## The effective hole mass, effective electron mass and band gap of crystals of two elements

For 6 crystals of two elements we tabulate the effective hole mass, effective electron mass and band gap. These are computed results, obtained with LDA (VWN) using FLEUR. Note for reference: the atomic positions and cells were relaxed with PBE before these calculations were run. Unlike the other columns, the mean atomic mass is fixed by the formula and was not computed.

| crystal | structure | hole mass (mₑ) | electron mass (mₑ) | mean atomic mass (u) | band gap (eV) |
|---|---|---|---|---|---|
| CdTe | zinc blende | 0.082 | 0.03 | 120 | 0.322 |
| ZnTe | zinc blende | 0.147 | 0.06 | 96 | 0.837 |
| MgTe | zinc blende | 0.390 | 0.16 | 76 | 2.089 |
| BSb | zinc blende | 0.206 | 0.32 | 66 | 0.752 |
| PbCl2 | rutile | 1.339 | 0.60 | 93 | 2.881 |
| HfO2 | P2_1/c | 2.412 | 1.39 | 70 | 3.802 |

For the effective electron mass, the extremes are HfO2 (1.39 mₑ) and CdTe (0.03 mₑ), the former being the largest and the latter the smallest. There is a tendency, rather than a strict rule, for a larger effective hole mass to accompany a larger effective electron mass. Compare MgTe with BSb. The effective hole mass is 0.390 mₑ for MgTe and 0.206 mₑ for BSb, so MgTe has the larger effective hole mass, but its effective electron mass is smaller: 0.16 mₑ against 0.32 mₑ. Of the crystals in the table, 3 contain tellurium. Their effective electron mass averages 0.08 mₑ, against 0.77 mₑ for the others.